### Density of states near the Fermi level and change in volume per atom of selected zirconium-doped crystals

Below, 8 zirconium-doped crystals with their density of states near the Fermi level and change in volume per atom, each value calculated at the HSE06 level in the unnamed plane-wave code.

| crystal | crystal structure | defect | DOS within 0.4 eV of the Fermi level (states/eV per atom) | change in volume (%) |
|---|---|---|---|---|
| Nb2Ni | I4/mcm | Zr-doped, cell of 24 atoms | 0.790 | 0.991 |
| Sc2C | CdI2 type | Zr-doped, cell of 27 atoms | 0.572 | -0.290 |
| Ti2In5 | P4/mbm | Zr-doped, cell of 28 atoms | 0.490 | 1.347 |
| TiAl3 | Cu3Au type | Zr-doped, cell of 32 atoms | 0.433 | 1.312 |
| Hf4Co7Ge6 | Im-3m | Zr-doped, cell of 34 atoms | 0.419 | 0.134 |
| TiS | NiAs type | Zr-doped, cell of 36 atoms | 0.373 | 1.318 |
| AuSn | NiAs type | Zr-doped, cell of 32 atoms | 0.349 | -0.379 |
| TaAlCo2 | Heusler | Zr-doped, cell of 32 atoms | 0.272 | 0.939 |

The change in volume per atom of Zr-doped Ti2In5 is the largest in the set (1.347 %), and that of Zr-doped AuSn is the smallest (-0.379 %). There is no discernible trend of change in volume per atom with density of states near the Fermi level among these entries. Splitting the table, the 3 crystals that contain titanium average 1.326 % in change in volume per atom, against 0.279 % for all others.